### Films that contain tellurium compared by mean nearest-neighbour distance and surface energy

Calculations with MACE-MPA-0 in MACE provided the mean nearest-neighbour distance and surface energy of 11 films that contain tellurium, which are summarized in the table below.

```
crystal              crystal structure    film  mean nearest-neighbour distance (Å)  surface energy (J/m²)
ScSb3Te2Se(11-20)                  R3m  10.4 Å                               2.7954                   0.06
ZnCd4Te5(100)                     Imm2   9.2 Å                               2.7560                   0.16
Ga2In3Te3Se2(100)                 C2/m   9.5 Å                               2.7542                   0.16
Zn3Cd2Te3Se2(11-20)                R3m   6.6 Å                               2.5806                   0.20
Na2Te(010)                        Pnma   4.8 Å                               3.0142                   0.26
Pb5Te2Se3(100)                    C2/m  12.9 Å                               2.9972                   0.26
AgSnTeSe(11-20)                    R3m   6.3 Å                               2.7640                   0.30
PdTe(11-20)                  NiAs type   8.4 Å                               2.7098                   0.41
SrTe(110)                    rock salt   9.5 Å                               3.2469                   0.58
IrSbTe(010)                     Pca2_1  12.8 Å                               2.6323                   0.72
Ni2SbTe2(11-20)               P6_3/mmc   5.8 Å                               2.4974                   0.75
```

For these crystals, knowing the surface energy says little about the mean nearest-neighbour distance. The 5 crystals that contain selenium have a mean surface energy of 0.20 J/m², the others one of 0.48 J/m². Among these crystals, Ni2SbTe2(11-20) has the highest surface energy (0.75 J/m²), while ScSb3Te2Se(11-20) has the lowest (0.06 J/m²).